Below are the lattice thermal conductivity at 300 K and elastic constant C44 of 11 crystals that contain sulfur. These were computed, not measured. We used PBEsol as run in the unnamed code.

\begin{tabular}{lrr}
\hline
crystal & lattice thermal conductivity at 300 K (W/(m K)) & C44 (GPa) \\
\hline
Zn3Be2SeS4 (I-4m2) & 24.2 & 55.5 \\
CuInS2 (P-4m2) & 13.0 & 35.7 \\
Al4CdAs4S (R3m) & 16.3 & 29.5 \\
Mg2Zn3SeS4 (I-4m2) & 11.6 & 29.3 \\
CdS (zinc blende) & 15.6 & 26.3 \\
MgHg4S5 (I-4m2) & 1.5 & 24.3 \\
Zn6Te3Se2S (P3m1) & 7.3 & 21.2 \\
Mg3Zn3Se2S4 (P3m1) & 9.9 & 18.2 \\
Zn5Cd2Te6S (R3m) & 1.8 & 17.1 \\
Cd2HgS3 (P3m1) & 3.0 & 14.8 \\
Cd5Se4S (R3m) & 6.8 & 13.6 \\
\hline
\end{tabular}

The highest elastic constant C44 belonged to Zn3Be2SeS4. It came to 55.5 GPa. The lowest belonged to Cd5Se4S, at 13.6 GPa. Lattice thermal conductivity at 300 K and elastic constant C44 tended to rise together. A higher lattice thermal conductivity at 300 K usually came with a higher elastic constant C44. Cd5Se4S went against this. Its lattice thermal conductivity at 300 K was higher than that of MgHg4S5 (6.8 W/(m K) against 1.5 W/(m K)). Yet its elastic constant C44 was lower: 13.6 GPa against 24.3 GPa.